## The maximum shift of a host atom and outward shift of the neighbours of point defects in crystals that contain silicon

This table gives 8 point defects in crystals that contain silicon and their maximum shift of a host atom and outward shift of the neighbours. All values come from r2SCAN calculations run in VASP 6.6.1.

| crystal | crystal structure | defect | max. shift of a host atom (Å) | mean outward shift of neighbours (Å) |
|---|---|---|---|---|
| Si9Ge | Cm | Si vacancy (site 6 of 9), cell of 29 atoms | 2.1 | -0.575 |
| Si5Sn | P2_1/m | Si vacancy (site 1 of 5), cell of 23 atoms | 0.7 | -0.433 |
| Si5Ge3 | Amm2 | Si vacancy (next to 2 Ge and 2 Si), cell of 31 atoms | 0.3 | -0.043 |
| CrSi2 | P6_222 | Si-on-Cr antisite, cell of 27 atoms | 0.2 | 0.024 |
| Si2GeSnC2 | Cm | Sn-on-Ge antisite, cell of 36 atoms | 0.1 | 0.119 |
| TiSi4C5 | R3m | C vacancy (site 4 of 5), cell of 39 atoms | 0.1 | -0.081 |
| Si15Ge | Amm2 | Si vacancy (site 6 of 8), cell of 31 atoms | 0.1 | 0.000 |
| SiGe2C | P-4m2 | Ge-on-Si antisite, cell of 32 atoms | 0.0 | 0.030 |

Of the crystals in the table, the Si vacancy in Si9Ge has the largest maximum shift of a host atom, at 2.1 Å. The Ge-on-Si antisite in SiGe2C has the smallest, at 0.0 Å. The outward shift of the neighbours and the maximum shift of a host atom tend to move in opposite directions. A larger outward shift of the neighbours usually goes with a smaller maximum shift of a host atom. The Si-on-Cr antisite in CrSi2 goes against this tendency when set beside the C vacancy in TiSi4C5. Its outward shift of the neighbours is larger (0.024 Å against -0.081 Å). Its maximum shift of a host atom is larger (0.2 Å against 0.1 Å).